We calculated the elastic constant C12, mean nearest-neighbour distance and elastic constant C13 of 13 crystals that contain oxygen. The method was rigid-ion Morse. The calculations ran in LAMMPS 22 Jul 2025.

```
crystal    structure  C12 (GPa)  mean nearest-neighbour distance (Å)  C13 (GPa)
Sr2CaO3        P-3m1      50.34                                 2.49         66
Mg3Zn2O5        R-3m     107.73                                 2.10        102
Zr2TiSiO8        I-4     222.43                                 1.80        130
MnSnO3           R32     100.31                                 2.06         96
ZnAl2SnO6      P-6m2     855.71                                 1.92        104
Zn5NiO6         P3m1     140.29                                 1.96        122
SrZrAl2O6     P4/mmm     212.35                                 1.99        142
ZrO2          rutile     247.83                                 2.09        183
CaZn2O3        I-4m2      71.58                                 2.03        116
Ba2ZrO4       I4/mmm      53.23                                 2.27         46
Ca3Zn2O5        R-3m     113.27                                 2.24         94
SiGeO4         I-4m2     229.58                                 1.81        202
MgO         wurtzite     116.49                                 1.99        103
```

No crystal in the table has a mean nearest-neighbour distance above that of Sr2CaO3, which is 2.49 Å. No crystal has one below that of Zr2TiSiO8, which is 1.80 Å. The mean nearest-neighbour distance and the elastic constant C13 tend to move in opposite directions. There may be exceptions. Compare ZrO2 with ZnAl2SnO6. ZrO2 has a mean nearest-neighbour distance of 2.09 Å, ZnAl2SnO6 one of 1.92 Å. Still, ZrO2 has a higher elastic constant C13, with 183 GPa against 104 GPa.